Surface energy and mean nearest-neighbour distance for a set of films that contain cobalt

The table below lists the surface energy and mean nearest-neighbour distance of 7 films that contain cobalt, calculated with PET-MAD-S 1.6 in UPET 0.3.1.

| crystal | crystal structure | film | surface energy (J/m²) | mean nearest-neighbour distance (Å) |
|---|---|---|---|---|
| Hf2MnCo(110) | P4/mmm | 8.8 Å | 2.6 | 2.607 |
| AlCoW(0001) | P3_112 | 6.4 Å | 1.9 | 2.440 |
| CoSi2(110) | fluorite | 9.4 Å | 1.8 | 2.277 |
| Co2NiSi6(100) | Immm | 3.8 Å | 1.7 | 2.266 |
| Al5Co2(001) | C2/m | 11.9 Å | 1.5 | 2.412 |
| CoSbO4(110) | Imma | 8.4 Å | 1.2 | 1.902 |
| CoSbS(001) | Pbca | 5.8 Å | 0.8 | 2.276 |

Hf2MnCo(110) has the highest surface energy in the table, 2.6 J/m², and CoSbS(001) the lowest, 0.8 J/m². On the whole, the surface energy tends to be higher where the mean nearest-neighbour distance is larger. Compare Al5Co2(001) and CoSi2(110): the mean nearest-neighbour distance is larger for Al5Co2(001) (2.412 Å, against 2.277 Å), but the surface energy is lower (1.5 J/m², against 1.8 J/m²). Co2NiSi6(100) and CoSbS(001) are a useful pair here: almost the same mean nearest-neighbour distance (2.266 Å versus 2.276 Å), but a clearly different surface energy (1.7 J/m² versus 0.8 J/m²).